For 8 crystals of space group R-3m that contain aluminium, the volume per atom and band gap given here were obtained from calculations with optB88-vdW, performed in VASP.

| crystal | volume per atom (Å³) | band gap (eV) |
|---|---|---|
| AlSiTe | 27.62 | 1.0 |
| AlSiSe | 23.84 | 1.2 |
| AlSiS | 21.70 | 1.1 |
| Li3Al2 | 16.23 | 0.0 |
| AlNi | 12.57 | 0.0 |
| Al4C3 | 11.61 | 1.5 |
| HfAlC2 | 11.32 | 0.0 |
| GaAlN2 | 9.03 | 2.2 |

The volume per atom does not follow the band gap in any recognizable way across the crystals listed. The values of the volume per atom span the interval between 9.03 Å³, found for GaAlN2, and 27.62 Å³, found for AlSiTe.